For 7 crystals of space group R-3, the table gives the net spin moment per atom and band gap as calculated with LAK. The calculations were run in VASP. The relaxation of the structures was done separately, with r2SCAN, before these calculations. The mean atomic mass in the table is not a result of the calculations. It follows directly from the formula.

| crystal | mean atomic mass (u) | net moment per atom (μB) | band gap (eV) |
|---|---|---|---|
| BaSc2FeO6 | 37.91 | 0.200 | 0.8 |
| SrSc2FeO6 | 32.94 | 0.200 | 0.9 |
| CaSc2FeO6 | 28.18 | 0.200 | 0.9 |
| TiFeBi2O6 | 61.77 | 0.400 | 0.5 |
| MnFeBi2O6 | 62.47 | 0.733 | 0.0 |
| ScFeBi2O6 | 61.48 | 0.499 | 1.8 |
| MnGeO3 | 35.11 | 0.000 | 2.3 |

Crystals with a higher mean atomic mass mostly have a larger net spin moment per atom as well. Compare MnGeO3 and CaSc2FeO6: the mean atomic mass is higher for MnGeO3 (35.11 u, against 28.18 u), but the net spin moment per atom is smaller (0.000 μB, against 0.200 μB). The mean atomic mass is almost the same for TiFeBi2O6 and MnFeBi2O6, 61.77 u and 62.47 u, while the net spin moment per atom differs clearly, 0.400 μB against 0.733 μB.